### Minimum direct gaps for a set of crystals that contain phosphorus

Calculated minimum direct gaps are given for 10 crystals that contain phosphorus, using M06 as implemented in VASP 6.6.1. Crystal structures were relaxed beforehand with r2SCAN. No calculation enters the mean atomic mass, which is fixed by the formula.

```
crystal    structure  mean atomic mass (u)  minimum direct gap (eV)
Cs2Mg2SbP       P4mm                    78                      2.3
Rb2Mg2SbP       P4mm                    62                      2.4
Al2GaAs2P      I-4m2                    51                      2.8
K2Mg2SbP        P4mm                    47                      2.6
AgPN2          I-42d                    42                      5.0
Na2Mg2SbP       P4mm                    41                      2.5
Al3Ga2P5       I-4m2                    38                      3.1
CuPN2          I-42d                    31                      4.8
Al2BP3          P3m1                    26                      2.8
NaPN2          I-42d                    20                      7.4
```

We find the smallest minimum direct gap for Cs2Mg2SbP, 2.3 eV, and the largest for NaPN2, 7.4 eV. A higher mean atomic mass mostly goes with a smaller minimum direct gap, though not in every case. Compared with Al2BP3, AgPN2 has a higher mean atomic mass (42 u versus 26 u) and yet a larger minimum direct gap (5.0 eV versus 2.8 eV).

As with any such calculation, the results leave open whether all of these crystals can be made. Several exist only on paper.